Computed electron affinity and ionisation energy for films with (010) faces

Below are 7 films with (010) faces with their electron affinity and ionisation energy. All values were calculated with HSE06 using VASP. The structures used here come from an earlier relaxation with PBEsol.

```
crystal          crystal structure             film  electron affinity (eV)  ionisation energy (eV)
ZrTiS4(010)                 P2_1/m            3.7 Å                    4.60                    6.94
Zn3Hg2SeS4(010)               Imm2            5.9 Å                    3.83                    5.86
SnS(010)                      Pnma            8.0 Å                    3.80                    5.48
Pb3TeSe2(010)               P2_1/m            8.8 Å                    3.63                    5.08
SiGe(010)                     Imm2  6.5 Å, H-capped                    3.53                    4.99
ScAlN2(010)                   C2/m            7.6 Å                    2.60                    4.38
SnPb2TeSe2(010)               Immm           13.1 Å                    3.46                    4.19
```

- There is a general tendency here: the electron affinity is mostly larger where the ionisation energy is higher.
- Compare ScAlN2(010) with SnPb2TeSe2(010). Although the ionisation energy of ScAlN2(010) is higher (4.38 eV against 4.19 eV), its electron affinity is smaller, at 2.60 eV against 3.46 eV.
- At 6.94 eV, the ionisation energy of ZrTiS4(010) is the highest ionisation energy here. The lowest ionisation energy is that of SnPb2TeSe2(010), at 4.19 eV.